**Formation energy, density and volume per atom of crystals of space group P6_3/mmc**

The rows hold 10 crystals of space group P6_3/mmc. Their formation energy, density and volume per atom are calculated values, obtained with PET-OMat-S in UPET. The mean atomic mass was not computed. It is read off the chemical formula.

| crystal | formation energy (eV/atom) | mean atomic mass (u) | density (g/cm³) | volume per atom (Å³) |
|---|---|---|---|---|
| BaZnSi | -0.373 | 76.9 | 4.667 | 27.37 |
| Ba3AgN | -0.323 | 106.8 | 4.868 | 36.42 |
| SrCuSb | -0.689 | 91.0 | 5.724 | 26.39 |
| Mn3Ga | -0.053 | 58.6 | 8.032 | 12.12 |
| NbMn2 | -0.190 | 67.6 | 8.510 | 13.19 |
| CdCu2 | 0.010 | 79.8 | 8.965 | 14.79 |
| Zr2WC | -0.175 | 94.6 | 9.541 | 16.46 |
| Pd2Ge | -0.415 | 95.2 | 10.309 | 15.33 |
| MnInPt | -0.248 | 121.6 | 11.507 | 17.55 |
| Fe2W | -0.018 | 98.5 | 13.446 | 12.17 |

Formation energy and volume per atom run in opposite directions, as a rule. A higher formation energy mostly comes with a smaller volume per atom. Compare Ba3AgN with SrCuSb. The formation energy is -0.323 eV/atom for Ba3AgN and -0.689 eV/atom for SrCuSb. The volume per atom is 36.42 Å³ and 26.39 Å³. So Ba3AgN has the higher formation energy and yet the larger volume per atom. The volume per atom of Ba3AgN is the largest here, at 36.42 Å³. That of Mn3Ga is the smallest, at 12.12 Å³.